# Distance to the site's neighbours and substitution energy of point defects in crystals that contain gallium

The distance to the site's neighbours and substitution energy given here for 10 point defects in crystals that contain gallium were calculated, with MACE-MPA-0+D3(BJ) as the method and MACE 0.3.16 as the code.

```
crystal     crystal structure                      defect  mean distance to neighbours (Å)  substitution energy (eV)
GaInTe2                 P-6m2  Fe-doped, cell of 32 atoms                             2.52                      1.64
Ga3InTeSe3               P3m1   P-doped, cell of 32 atoms                             2.48                      1.36
GaAlN2                     Cm  As-doped, cell of 36 atoms                             2.26                      4.48
GaInAs2                   R3m  Pb-doped, cell of 28 atoms                             2.71                      1.05
Ga2InN3                    R3  As-doped, cell of 24 atoms                             2.40                      1.79
AlGa2SbP2                P3m1   S-doped, cell of 24 atoms                             2.48                     -0.44
GaAlP2                  P-4m2  In-doped, cell of 32 atoms                             2.51                      0.99
AlGaIn2O6                  Cm  Cd-doped, cell of 30 atoms                             2.17                      1.83
Mg2GaCuSe4              I-42m   I-doped, cell of 40 atoms                             2.84                      0.60
Ga3AlAs4                   Pm  Fe-doped, cell of 32 atoms                             2.38                      1.57
```

- The distance to the site's neighbours ranges from 2.17 Å for Cd-doped AlGaIn2O6 to 2.84 Å for I-doped Mg2GaCuSe4.
- In most cases, the crystal with the larger distance to the site's neighbours has the lower substitution energy.
- Compare Pb-doped GaInAs2 and S-doped AlGa2SbP2: Pb-doped GaInAs2 has a larger distance to the site's neighbours, 2.71 Å against 2.48 Å, and still its substitution energy of 1.05 eV is higher than the -0.44 eV of S-doped AlGa2SbP2.
- Fe-doped GaInTe2 and P-doped Ga3InTeSe3 are another exception. Fe-doped GaInTe2 has the larger distance to the site's neighbours (2.52 Å against 2.48 Å), yet its substitution energy is higher than that of P-doped Ga3InTeSe3 (1.64 eV against 1.36 eV).
- For the 5 entries that contain aluminium, the distance to the site's neighbours averages 2.36 Å. The remaining entries average 2.59 Å.

The defect energies are given for neutral defects, with atoms exchanged with the pure elements.